Crystals that contain platinum: mean nearest-neighbour distance and density

I ran PET-OMat-S calculations in UPET for 13 crystals that contain platinum. The table gives their mean nearest-neighbour distance and density. The mean atomic mass is simply taken from the composition.

| crystal | mean nearest-neighbour distance (Å) | density (g/cm³) | mean atomic mass (u) |
|---|---|---|---|
| K2PtI3Br (Amm2) | 2.8397 | 4.10 | 105 |
| Cd3CoAgPt3 (P4mm) | 2.7886 | 13.25 | 136 |
| Pt7Ir (Cmmm) | 2.7718 | 20.89 | 195 |
| PtGe (CsCl type) | 2.7667 | 13.63 | 134 |
| PtIr6 (R-3m) | 2.7236 | 21.81 | 193 |
| La2AuPt3Si2Sn2 (C2) | 2.6944 | 10.27 | 135 |
| La2AuPt3Si3Sn (P1) | 2.6150 | 10.25 | 126 |
| Fe2NiPt (Pmm2) | 2.6001 | 11.99 | 91 |
| Fe5Co2PdPt2 (P4/mmm) | 2.5697 | 11.45 | 89 |
| CdPt5P (P4/mmm) | 2.5533 | 16.50 | 160 |
| FeCo6Pt (Fm-3m) | 2.5486 | 10.72 | 76 |
| K2PtC2 (P-3m1) | 2.1276 | 4.01 | 59 |
| Na2PtC2 (P-3m1) | 1.9772 | 4.71 | 53 |

Crystals with a higher mean atomic mass mostly have a larger mean nearest-neighbour distance as well. It is a tendency, not a strict rule. CdPt5P is one case that doesn't fit. Its mean atomic mass of 160 u is higher than the 105 u of K2PtI3Br. Its mean nearest-neighbour distance of 2.5533 Å is smaller than the 2.8397 Å of K2PtI3Br. The mean nearest-neighbour distance of K2PtI3Br is the largest here, 2.8397 Å. The mean nearest-neighbour distance of Na2PtC2 is the smallest, 1.9772 Å.